Crystals that contain iridium: density and elastic constant C44

For 10 crystals that contain iridium, density and elastic constant C44 were calculated with SevenNet-0, using SevenNet 0.13.0.

<table>
<tr><th>crystal</th><th>structure</th><th>density (g/cm³)</th><th>C44 (GPa)</th></tr>
<tr><td>GaIr</td><td>CsCl type</td><td>15.106</td><td>21</td></tr>
<tr><td>IrRu6</td><td>P-3m1</td><td>13.455</td><td>37</td></tr>
<tr><td>HfNiIrSi2</td><td>I-4m2</td><td>10.990</td><td>38</td></tr>
<tr><td>Co2RhIr</td><td>R-3m</td><td>13.603</td><td>53</td></tr>
<tr><td>RhIr2Mo</td><td>P3m1</td><td>16.375</td><td>55</td></tr>
<tr><td>CuIr</td><td>WC type</td><td>15.656</td><td>56</td></tr>
<tr><td>HfNbIr6</td><td>Fm-3m</td><td>19.290</td><td>58</td></tr>
<tr><td>Co3IrSi3Ge</td><td>R3</td><td>9.085</td><td>63</td></tr>
<tr><td>Co3IrSi4</td><td>R3</td><td>8.560</td><td>76</td></tr>
<tr><td>NiAgIr2</td><td>P4mm</td><td>15.995</td><td>77</td></tr>
</table>

Here the density says little about the elastic constant C44. NiAgIr2 has the highest elastic constant C44 in the table, 77 GPa, and GaIr the lowest, 21 GPa. Mean elastic constant C44: 64 GPa for the 3 crystals that contain cobalt, 49 GPa for the rest.